# Calculated values: density, band gap and mean nearest-neighbour distance of crystals that contain oxygen

Listed below are the density, band gap and mean nearest-neighbour distance of 9 crystals that contain oxygen. All values were calculated with BEEF-vdW in VASP 6.6.1.

```json
[
  {"crystal": "VO2", "structure": "rutile", "density (g/cm³)": 4.556, "band gap (eV)": 0.00, "mean nearest-neighbour distance (Å)": 1.93},
  {"crystal": "CaPd4O8", "structure": "R-3m", "density (g/cm³)": 5.164, "band gap (eV)": 0.00, "mean nearest-neighbour distance (Å)": 2.10},
  {"crystal": "Sc2TaN3O", "structure": "Immm", "density (g/cm³)": 6.027, "band gap (eV)": 0.24, "mean nearest-neighbour distance (Å)": 1.96},
  {"crystal": "Cu2O", "structure": "Pn-3m", "density (g/cm³)": 5.755, "band gap (eV)": 0.49, "mean nearest-neighbour distance (Å)": 1.89},
  {"crystal": "ScAuO2", "structure": "R-3m", "density (g/cm³)": 7.896, "band gap (eV)": 1.82, "mean nearest-neighbour distance (Å)": 2.10},
  {"crystal": "K2TaNbO6", "structure": "Fm-3m", "density (g/cm³)": 5.652, "band gap (eV)": 1.83, "mean nearest-neighbour distance (Å)": 2.19},
  {"crystal": "LaGaO3", "structure": "cubic perovskite", "density (g/cm³)": 7.040, "band gap (eV)": 3.40, "mean nearest-neighbour distance (Å)": 2.13},
  {"crystal": "HfO2", "structure": "P4_2/nmc", "density (g/cm³)": 10.253, "band gap (eV)": 4.78, "mean nearest-neighbour distance (Å)": 2.06},
  {"crystal": "HfSiO4", "structure": "I4_1/amd", "density (g/cm³)": 6.812, "band gap (eV)": 5.35, "mean nearest-neighbour distance (Å)": 1.72}
]
```

Where the density is higher, the band gap is mostly larger as well. Sc2TaN3O runs against this tendency: its density is higher than that of K2TaNbO6 (6.027 g/cm³ vs. 5.652 g/cm³), but its band gap is smaller (0.24 eV vs. 1.83 eV).